### Crystals of space group Pnma that contain tin: band gaps

For 8 crystals of space group Pnma that contain tin, the table gives the band gaps as calculated with HSE06@PBE using GPAW. Before these calculations, the structures had been relaxed with PBE. The column of mean atomic mass is taken from the formula of each crystal.

| crystal | band gap (eV) | mean atomic mass (u) |
|---|---|---|
| Mg2SnS4 | 3.100 | 42.2 |
| ZnSnO3 | 2.628 | 46.4 |
| CdSnO3 | 2.147 | 55.8 |
| PbSnS3 | 1.726 | 84.4 |
| KSn3P3 | 1.580 | 69.7 |
| SrSnS3 | 1.371 | 60.5 |
| SrSnSe3 | 0.841 | 88.6 |
| SrCaSn | 0.646 | 82.1 |

The band gap ranges from 0.646 eV for SrCaSn to 3.100 eV for Mg2SnS4. The mean atomic mass mostly falls as the band gap rises across the table. PbSnS3 has a larger band gap than SrSnS3 (1.726 eV against 1.371 eV). Its mean atomic mass, at 84.4 u, is nevertheless higher than the 60.5 u of SrSnS3. Crystals that contain strontium, 3 in number, average 0.953 eV in band gap. The remaining ones average 2.236 eV.